Computed change in volume per atom and distance to the site's neighbours for a set of point defects in crystals that contain arsenic

Listed below are change in volume per atom and distance to the site's neighbours for 15 point defects in crystals that contain arsenic. None of the values is measured, since all come from PBEsol calculations in VASP.

```
crystal     crystal structure                                            defect  change in volume (%)  mean distance to neighbours (Å)
AlGa2SbAs2               P3m1                        Te-doped, cell of 24 atoms                  3.03                           2.7368
In5As4P                   R3m                        Te-doped, cell of 30 atoms                  2.36                           2.8821
Ga2InAs2P                P3m1                                            25% Se                  2.17                           2.6790
Ga5Sb2As3                 R3m                        Te-doped, cell of 30 atoms                  2.12                           2.7374
GaInAsP                  P3m1                        Pb-doped, cell of 32 atoms                  1.19                           2.6806
Al2AsP                  P-4m2                                          12.5% Te                  1.07                           2.6872
Ba3AsN                  Pm-3m                                            25% Te                  0.73                           3.8711
InAs                 wurtzite                        Sn-doped, cell of 36 atoms                  0.60                           2.6667
In4As3P                 P-42m  8.33% S, +1.6% biaxial strain in the (001) plane                  0.06                           2.6728
Al2SbAs                 F-43m                                            25% Si                 -0.36                           2.4462
NaZn4As3                 R-3m                                          6.25% Li                 -0.61                           2.6034
Al3GaBiAs3                R3m                        Zn-doped, cell of 32 atoms                 -0.74                           2.4522
CdSnAs2                 I-42d                        Ge-doped, cell of 32 atoms                 -1.38                           2.4691
Al4Sb3As                P-43m                        Ge-doped, cell of 32 atoms                 -1.39                           2.4625
In5As2P3                I-4m2                                            20% Si                 -5.35                           2.3827
```

Crystals with a larger distance to the site's neighbours tend to have a larger change in volume per atom. The trend does not hold for Ba3AsN with 25% Te relative to Ga2InAs2P with 25% Se. The distance to the site's neighbours is larger for Ba3AsN with 25% Te (3.8711 Å) than for Ga2InAs2P with 25% Se (2.6790 Å). The change in volume per atom of Ba3AsN with 25% Te (0.73 %) is nonetheless smaller than that of Ga2InAs2P with 25% Se (2.17 %). Crystals that contain gallium number 5 in this table. Their mean change in volume per atom is 1.55 %, compared with -0.43 % for the others. Te-doped AlGa2SbAs2 shows the largest change in volume per atom in the table, with 3.03 %. In5As2P3 with 20% Si lies at the other end, with -5.35 %.